### Maximum shift of a host atom and density of states near the Fermi level of point defects in crystals that contain silicon

We calculated the maximum shift of a host atom and density of states near the Fermi level of 12 point defects in crystals that contain silicon with LDA, using VASP. The results are shown in the table below.

| crystal | crystal structure | defect | max. shift of a host atom (Å) | DOS within 0.4 eV of the Fermi level (states/eV per atom) |
|---|---|---|---|---|
| ZrHfTa2Si4 | Pmm2 | Hf-on-Ta antisite (site 1 of 2), cell of 32 atoms | 0.07 | 0.488 |
| Ta5Si3 | I4/mcm | Si vacancy (10-fold site), cell of 31 atoms | 0.06 | 0.371 |
| ZrPtSi2 | Pmma | Pt vacancy, cell of 31 atoms | 0.28 | 0.508 |
| VPt2Si3 | Pmc2_1 | Pt-on-V antisite, cell of 24 atoms | 0.20 | 0.297 |
| CoNi3Si8 | Pmmm | Ni vacancy (site 2 of 2), cell of 23 atoms | 0.14 | 0.257 |
| CoNiSi4 | R-3m | Ni-on-Si antisite (4-fold site), cell of 24 atoms | 0.08 | 0.365 |
| MnCo2Si | Heusler | Si vacancy, cell of 31 atoms | 0.04 | 0.551 |
| Ti2NiRuSi2 | R-3m | Ni interstitial, cell of 25 atoms | 2.82 | 0.650 |
| NbSiC2 | P3m1 | Nb vacancy (site 1 of 2), cell of 31 atoms | 0.11 | 0.243 |
| Si3GeSnC3 | P3m1 | Si vacancy (next to 4 C), cell of 31 atoms | 0.27 | 0.163 |
| TiVSi4 | P2/c | Ti vacancy, cell of 23 atoms | 0.14 | 0.345 |
| PdPtSi2 | Pmn2_1 | Si-on-Pd antisite, cell of 32 atoms | 0.18 | 0.296 |

The density of states near the Fermi level and the maximum shift of a host atom show no clear connection in these results. The maximum shift of a host atom spans a range from 0.04 Å for the Si vacancy in MnCo2Si up to 2.82 Å for the Ni interstitial in Ti2NiRuSi2. These are the smallest and largest values in the table. On average, the maximum shift of a host atom is 1.01 Å for the 3 crystals that contain nickel and 0.15 Å for all the others.